Table of maximum gap near the Fermi level and change in volume per atom for bismuth-doped crystals

This step of the workflow collects the maximum gap near the Fermi level and change in volume per atom of 11 bismuth-doped crystals, each calculated with PBEsol using GPAW.

| crystal | crystal structure | defect | max. gap near the Fermi level (eV) | change in volume (%) |
|---|---|---|---|---|
| CdS | wurtzite | Bi-doped, cell of 36 atoms | 0.22 | 2.178 |
| TiSn3S8 | R-3m | Bi-doped, cell of 24 atoms | 0.22 | 2.022 |
| SiGe | Cm | Bi-doped, cell of 32 atoms | 0.24 | 1.903 |
| Si3Ge | P-4m2 | Bi-doped, cell of 32 atoms | 0.27 | 2.066 |
| GeTe | R3m | Bi-doped, cell of 32 atoms | 0.35 | -0.524 |
| CdPbSeS | R3m | Bi-doped, cell of 28 atoms | 0.47 | -0.050 |
| MgFe2SnO6 | R3 | Bi-doped, cell of 40 atoms | 0.59 | 3.380 |
| Al2AsP | R3m | Bi-doped, cell of 52 atoms | 1.10 | 1.233 |
| SiC | zinc blende | Bi-doped, cell of 32 atoms | 1.31 | 3.509 |
| BeTe | zinc blende | Bi-doped, cell of 32 atoms | 1.50 | 0.213 |
| PbF2 | Immm | Bi-doped, +1.6% biaxial strain in the (110) plane, cell of 24 atoms | 4.03 | -0.048 |

In this table, the change in volume per atom and the maximum gap near the Fermi level show no clear relation to each other. The 3 crystals that contain silicon have a mean change in volume per atom of 2.493 %, against 1.050 % for the rest.